Results for crystals that contain copper: mean nearest-neighbour distance, maximum atomic spin moment and formation energy

We report the calculated mean nearest-neighbour distance, maximum atomic spin moment and formation energy of 13 crystals that contain copper. All values come from PBE runs in VASP 6.6.1.

```json
[
  {"crystal": "CuHgC2O6 (R-3)", "mean nearest-neighbour distance (Å)": 1.49, "max. spin moment of an atom (μB)": 0.6, "formation energy (eV/atom)": -0.97},
  {"crystal": "MgCuW2O8 (P2)", "mean nearest-neighbour distance (Å)": 1.89, "max. spin moment of an atom (μB)": 0.6, "formation energy (eV/atom)": -2.00},
  {"crystal": "MgCu2O4 (R3m)", "mean nearest-neighbour distance (Å)": 1.95, "max. spin moment of an atom (μB)": 0.3, "formation energy (eV/atom)": -1.04},
  {"crystal": "Mg2ZnCuO4 (Amm2)", "mean nearest-neighbour distance (Å)": 1.96, "max. spin moment of an atom (μB)": 0.6, "formation energy (eV/atom)": -1.74},
  {"crystal": "SmYCuO4 (I4mm)", "mean nearest-neighbour distance (Å)": 2.13, "max. spin moment of an atom (μB)": 4.9, "formation energy (eV/atom)": -2.55},
  {"crystal": "Mn4AlCuSe8 (F-43m)", "mean nearest-neighbour distance (Å)": 2.46, "max. spin moment of an atom (μB)": 3.8, "formation energy (eV/atom)": -0.49},
  {"crystal": "Fe5CuSe6 (R-3)", "mean nearest-neighbour distance (Å)": 2.46, "max. spin moment of an atom (μB)": 2.6, "formation energy (eV/atom)": -0.10},
  {"crystal": "VCuS2 (P-3m1)", "mean nearest-neighbour distance (Å)": 2.47, "max. spin moment of an atom (μB)": 1.8, "formation energy (eV/atom)": -0.55},
  {"crystal": "CoNiCu2 (Cmmm)", "mean nearest-neighbour distance (Å)": 2.48, "max. spin moment of an atom (μB)": 1.7, "formation energy (eV/atom)": 0.13},
  {"crystal": "Al4Co2NiCuRu4 (C2/m)", "mean nearest-neighbour distance (Å)": 2.51, "max. spin moment of an atom (μB)": 1.0, "formation energy (eV/atom)": -0.31},
  {"crystal": "Ti4CoNiCu2 (P2_1/m)", "mean nearest-neighbour distance (Å)": 2.54, "max. spin moment of an atom (μB)": 1.1, "formation energy (eV/atom)": -0.18},
  {"crystal": "CoCu2Ag (Cmmm)", "mean nearest-neighbour distance (Å)": 2.63, "max. spin moment of an atom (μB)": 1.6, "formation energy (eV/atom)": 0.26},
  {"crystal": "GdZnCu (Imm2)", "mean nearest-neighbour distance (Å)": 2.72, "max. spin moment of an atom (μB)": 6.8, "formation energy (eV/atom)": -0.31}
]
```

Crystals with a higher formation energy tend to have a larger mean nearest-neighbour distance as well. Compared with SmYCuO4, CuHgC2O6 has a higher formation energy, −0.97 eV/atom against −2.55 eV/atom, and nevertheless a smaller mean nearest-neighbour distance, 1.49 Å against 2.13 Å. Another counterexample involves CoNiCu2 and GdZnCu. Although CoNiCu2 has the higher formation energy of the two (0.13 eV/atom against −0.31 eV/atom), its mean nearest-neighbour distance of 2.48 Å is smaller than the value of 2.72 Å for GdZnCu. GdZnCu has the largest mean nearest-neighbour distance in the table at 2.72 Å, while CuHgC2O6 has the smallest at 1.49 Å.